For 12 films that contain germanium, we calculated the ionisation energy, minimum direct gap and surface energy relative to the bulk and H2 with PBE as implemented in VASP 6.6.1.

| crystal | crystal structure | film | ionisation energy (eV) | minimum direct gap (eV) | surface energy against bulk and H2 (J/m²) |
|---|---|---|---|---|---|
| Si3Ge(11-20) | R3m | 7.8 Å, H-capped | 4.7 | 1.22 | 0.2 |
| SiGe2(001) | Cmcm | 16.4 Å, H-capped | 4.3 | 0.27 | 0.2 |
| SiGe(110) | zinc blende | 9.8 Å, H-capped | 4.5 | 1.11 | 0.2 |
| Si2Ge(001) | C2/m | 22.5 Å, H-capped | 4.4 | 0.54 | 0.4 |
| Si3Ge2(100) | C2/m | 17.1 Å, H-capped | 4.6 | 0.86 | 0.3 |
| Ge4Sn(100) | C2/m | 6.1 Å, H-capped | 4.8 | 1.09 | 0.4 |
| Si3GeSn2(100) | Imm2 | 6.2 Å, H-capped | 4.6 | 0.89 | 0.2 |
| Si5Ge(100) | Imm2 | 7.8 Å, H-capped | 4.7 | 1.21 | 0.2 |
| GeSn(110) | zinc blende | 4.3 Å, H-capped | 4.9 | 1.65 | 0.4 |
| SiGeSn2(11-20) | P3m1 | 6.4 Å, H-capped | 5.0 | 1.67 | 0.2 |
| Si2GeSn(11-20) | P3m1 | 4.1 Å, H-capped | 5.5 | 3.04 | 0.2 |
| Ge3Sn2(100) | C2/m | 6.2 Å, H-capped | 4.8 | 1.15 | 0.4 |

Si2GeSn(11-20) shows the largest minimum direct gap, 3.04 eV. At the other end, SiGe2(001) has the smallest minimum direct gap, 0.27 eV. There is a tendency for the ionisation energy to be higher where the minimum direct gap is larger. Si3Ge(11-20) and Ge4Sn(100) run against this tendency. Si3Ge(11-20) has the larger minimum direct gap of the two (1.22 eV against 1.09 eV), yet its ionisation energy is lower (4.7 eV against 4.8 eV). The mean minimum direct gap is 1.58 eV among the 6 crystals that contain tin and 0.87 eV among the others.